**Lattice parameter b and volume per atom of crystals of space group Pm that contain silicon**

We calculated the lattice parameter b and volume per atom of 12 crystals of space group Pm that contain silicon with LAK, using VASP 6.6.1, and the results are collected in the following table.

```
crystal	b (Å)	volume per atom (Å³)
CoNi2Si2Ge	3.246	12.04
CoPt3Si3Ge	3.564	14.77
Pd2PtIrSi4	3.520	15.13
NbPt4MoSi6	3.538	15.36
HfCoPt2Si4	3.544	15.47
Hf2Ni2Si3Ge	3.037	15.55
ZrTa3Si4	3.819	16.03
TiPtSiGe	3.638	16.36
Zr3TaSi2Ge2	3.870	18.01
Zr3HfSi2Ge2	3.878	18.51
Si7Ge	3.871	20.78
Si7Sn	3.946	22.15
```

The largest lattice parameter b in the table is that of Si7Sn, at 3.946 Å, whereas Hf2Ni2Si3Ge, at 3.037 Å, has the smallest. There is a tendency for the volume per atom to increase along with the lattice parameter b: crystals with a larger lattice parameter b mostly have a larger volume per atom. One departure from the trend involves CoPt3Si3Ge and Hf2Ni2Si3Ge: CoPt3Si3Ge has the larger lattice parameter b of the two (3.564 Å versus 3.037 Å) but the smaller volume per atom (14.77 Å³ versus 15.55 Å³). For the 3 crystals that contain zirconium, the mean lattice parameter b amounts to 3.856 Å. The remaining crystals average 3.545 Å.